Below are 6 crystals that contain palladium. Their mean nearest-neighbour distance, formation energy and density come from calculations with MACE-MPA-0, run in MACE 0.3.16.

```
crystal     structure  mean nearest-neighbour distance (Å)  formation energy (eV/atom)  density (g/cm³)
ThPd2H2        P6/mmm                                1.998                       −0.55           10.910
PdPtRu3Si5       P4mm                                2.564                       −0.47            9.261
MnZnPd4        P2_1/m                                2.629                       −0.36           10.002
MnFePdPt         Pmmm                                2.685                       −0.21           11.882
Ga6AgPd        P4/mmm                                2.618                       −0.13            6.963
Pd3Rh5Mo         Imm2                                2.692                       −0.05           11.682
```

The mean nearest-neighbour distance and the formation energy tend to move together. A crystal with a larger mean nearest-neighbour distance usually has a higher formation energy as well. MnZnPd4 and Ga6AgPd go against this tendency. MnZnPd4 has the larger mean nearest-neighbour distance of the two (2.629 Å and 2.618 Å), but its formation energy of −0.36 eV/atom is lower than that of Ga6AgPd, which is −0.13 eV/atom. MnZnPd4 and Ga6AgPd have nearly the same mean nearest-neighbour distance, 2.629 Å and 2.618 Å. Their values of formation energy, however, differ clearly: −0.36 eV/atom against −0.13 eV/atom. Pd3Rh5Mo has the largest mean nearest-neighbour distance in the table, 2.692 Å. At the other end, ThPd2H2 has the smallest mean nearest-neighbour distance, 1.998 Å.